### Calculated energy above the bulk and density of states near the Fermi level of sheets that contain niobium

For 8 sheets that contain niobium, energy above the bulk and density of states near the Fermi level were calculated with PBE+D3(BJ), using GPAW.

```
crystal             form  energy above the bulk (J/m²)  DOS within 0.2 eV of the Fermi level (states/eV per atom)
TaNbTe2Se2  single layer                          0.62                                                      0.848
ScNbSe4         2 layers                          0.57                                                      0.172
NbCrS4      single layer                          0.55                                                      0.397
Nb2PdS6     single layer                          0.52                                                      0.161
NbPtSnS6        2 layers                          0.45                                                      0.363
NbWO4           2 layers                          0.50                                                      0.338
ZrHfNbS6        2 layers                          0.49                                                      0.342
NbVSnS6         2 layers                          0.49                                                      0.402
```

Sorting by the energy above the bulk leaves the density of states near the Fermi level without a clear pattern.